Calculated formation energy and density of states near the Fermi level are given for 8 crystals of space group Cm that contain titanium, using PBEsol as implemented in VASP.

| crystal | formation energy (eV/atom) | DOS within 0.2 eV of the Fermi level (states/eV per atom) |
|---|---|---|
| TiNi2Pt2Mo | -0.5010 | 0.7 |
| Hf2Ti2NbN5 | -1.8156 | 0.3 |
| TiNb2MoC2 | -0.5230 | 0.5 |
| TiNbMo2N4 | -0.9879 | 0.4 |
| Ti3VC2N2 | -1.3188 | 0.4 |
| Zr2Ti3 | 0.0445 | 1.2 |
| Ti2FeSeS3 | -1.1861 | 0.6 |
| TiAl4Co2 | -0.3641 | 0.7 |

Crystals with a higher formation energy tend to have a higher density of states near the Fermi level as well. This does not hold for TiNb2MoC2 and Ti2FeSeS3: TiNb2MoC2 has the higher formation energy (-0.5230 eV/atom against -1.1861 eV/atom), but its density of states near the Fermi level is lower (0.5 states/eV per atom against 0.6 states/eV per atom).